## Calculated effective hole mass, elastic constant C33 and bulk modulus of crystals of space group R3m

This table gives the effective hole mass, elastic constant C33 and bulk modulus of 11 crystals of space group R3m as calculated with PBEsol in VASP 6.6.1. Unlike the other columns, the mean atomic mass needs no calculation. It is fixed by the chemical formula. Not all of the crystals here are known to be makeable. Some exist only on paper, and the calculations do not settle the question.

\begin{tabular}{lrrrr}
\hline
crystal & hole mass (mₑ) & C33 (GPa) & mean atomic mass (u) & bulk modulus (GPa) \\
\hline
MgPbTeSe & 0.27 & 80 & 109.52 & 52 \\
MgCd3Se3S & 0.26 & 84 & 78.81 & 53 \\
Zn5Te3Se2 & 0.19 & 101 & 86.76 & 55 \\
Mg2Zn3Se2S3 & 0.40 & 118 & 49.89 & 63 \\
Zn3Cd2Se2S3 & 0.28 & 119 & 67.51 & 65 \\
InAsO3 & 2.11 & 91 & 47.55 & 83 \\
Al3Ga2AsP4 & 0.31 & 164 & 41.92 & 83 \\
Si7Ge & 0.20 & 188 & 33.65 & 91 \\
GaBAsP & 0.22 & 248 & 46.61 & 103 \\
BaSrTi2O6 & 1.31 & 268 & 41.67 & 142 \\
SiC & 0.62 & 546 & 20.05 & 222 \\
\hline
\end{tabular}

Crystals with a higher elastic constant C33 tend to have a higher bulk modulus as well. Mg2Zn3Se2S3 and InAsO3 go against this tendency: Mg2Zn3Se2S3 has the higher elastic constant C33 (118 GPa against 91 GPa), yet its bulk modulus is lower, 63 GPa against 83 GPa. Averaged over the 5 crystals that contain selenium, the elastic constant C33 is 100 GPa, and over the remaining ones it is 251 GPa.